## A comparison of point defects in crystals that contain oxygen by gap between filled and empty levels, change in volume per atom, substitution energy and maximum atomic spin moment

In the table I have put together the gap between filled and empty levels, change in volume per atom, substitution energy and maximum atomic spin moment of 8 point defects in crystals that contain oxygen. I calculated every value myself in the unnamed code at the r2SCAN+rVV10 level.

| crystal | crystal structure | defect | gap between filled and empty levels (eV) | change in volume (%) | substitution energy (eV) | max. spin moment of an atom (μB) |
|---|---|---|---|---|---|---|
| PbO2 | Pa-3 | In-doped, cell of 24 atoms | 0.00 | -0.59 | -0.30 | 0.11 |
| LiLa2FeO6 | R-3 | Hf-doped, cell of 40 atoms | 0.07 | 0.27 | 0.77 | 2.38 |
| AlGa3O6 | R3 | Zn-doped, cell of 40 atoms | 0.00 | 0.43 | 3.25 | 0.13 |
| BaGeB2O6 | R-3 | N-doped, cell of 40 atoms | 2.16 | 0.54 | 4.81 | 0.51 |
| In2Si2O7 | C2/m | Hg-doped, cell of 33 atoms | 0.34 | 1.06 | 5.34 | 0.21 |
| TiZnO3 | R3c | In-doped, cell of 40 atoms | 0.00 | 1.39 | 1.19 | 0.13 |
| BiFeO3 | R3c | Au-doped, cell of 40 atoms | 1.22 | 1.95 | 5.29 | 3.88 |
| Li2O | Pnma | Cd-doped, cell of 48 atoms | 0.43 | 6.71 | 5.01 | 0.16 |

- Of all the crystals in the table, Au-doped BiFeO3 has the largest maximum atomic spin moment (3.88 μB) and In-doped PbO2 the smallest (0.11 μB).
- In general I found that a larger maximum atomic spin moment goes together with a larger gap between filled and empty levels, but not in every case.
- For Hf-doped LiLa2FeO6 and Cd-doped Li2O, the relation is reversed. The maximum atomic spin moment of Hf-doped LiLa2FeO6 is larger (2.38 μB against 0.16 μB), but its gap between filled and empty levels is smaller (0.07 eV against 0.43 eV).